### Point defects in crystals that contain silicon: computed maximum shift of a host atom and maximum gap near the Fermi level

We calculated the maximum shift of a host atom and maximum gap near the Fermi level of 13 point defects in crystals that contain silicon. The method was GFN1-xTB, and the program was tblite. The results are in the table.

\begin{tabular}{lrrrr}
\hline
crystal & crystal structure & defect & max. shift of a host atom (Å) & max. gap near the Fermi level (eV) \\
\hline
Si5Ge3 & Amm2 & Si interstitial, +4.5\% biaxial strain in the (001) plane, cell of 33 atoms & 0.158 & 0.346 \\
Si & I4\_1/amd & Si interstitial, +1\% biaxial strain in the (001) plane, cell of 33 atoms & 0.144 & 0.488 \\
Si4SnC5 & R3m & H interstitial, cell of 41 atoms & 0.489 & 0.887 \\
Si4PbC5 & R3m & Pb interstitial, cell of 31 atoms & 1.525 & 1.034 \\
SiC & P6\_3mc & Si vacancy (site 2 of 2), −1.5\% biaxial strain in the (0001) plane, cell of 31 atoms & 0.274 & 1.649 \\
Si2GeN4 & I-42d & Si-on-Ge antisite, cell of 28 atoms & 0.130 & 3.368 \\
SiGe & Cm & Ge-on-Si antisite (site 4 of 5), cell of 30 atoms & 0.045 & 0.306 \\
SiGe3 & P-4m2 & Ge-on-Si antisite, cell of 32 atoms & 0.027 & 0.207 \\
Si10GeSn & Cm & Li interstitial, cell of 25 atoms & 0.058 & 0.219 \\
SiGe4 & R-3m & Si-on-Ge antisite (site 4 of 4), cell of 30 atoms & 0.039 & 0.237 \\
Si3Ge & R3m & Si-on-Ge antisite, cell of 28 atoms & 0.056 & 0.366 \\
Si5SnN8 & R-3m & O interstitial, cell of 29 atoms & 0.515 & 1.626 \\
Si5SnC6 & Cm & Si vacancy (site 1 of 5), cell of 23 atoms & 0.747 & 2.432 \\
\hline
\end{tabular}

The maximum shift of a host atom was largest for the Pb interstitial in Si4PbC5 (1.525 Å) and smallest for the Ge-on-Si antisite in SiGe3 (0.027 Å). We saw a tendency in the table. Where the maximum gap near the Fermi level was larger, the maximum shift of a host atom was mostly larger too.

An exception appeared with the Si-on-Ge antisite in Si2GeN4. Its maximum gap near the Fermi level of 3.368 eV exceeded the 0.887 eV of the H interstitial in Si4SnC5. Its maximum shift of a host atom of 0.130 Å was nonetheless smaller than that of the H interstitial in Si4SnC5, which was 0.489 Å. The same happened with the Si vacancy in SiC and the Pb interstitial in Si4PbC5. The Si vacancy in SiC had a larger maximum gap near the Fermi level (1.649 eV for the Si vacancy in SiC, 1.034 eV for the Pb interstitial in Si4PbC5). But its maximum shift of a host atom was smaller, at 0.274 Å compared with 1.525 Å. The mean maximum shift of a host atom was 0.759 Å for the 4 crystals that contain carbon. It was 0.130 Å for all other crystals.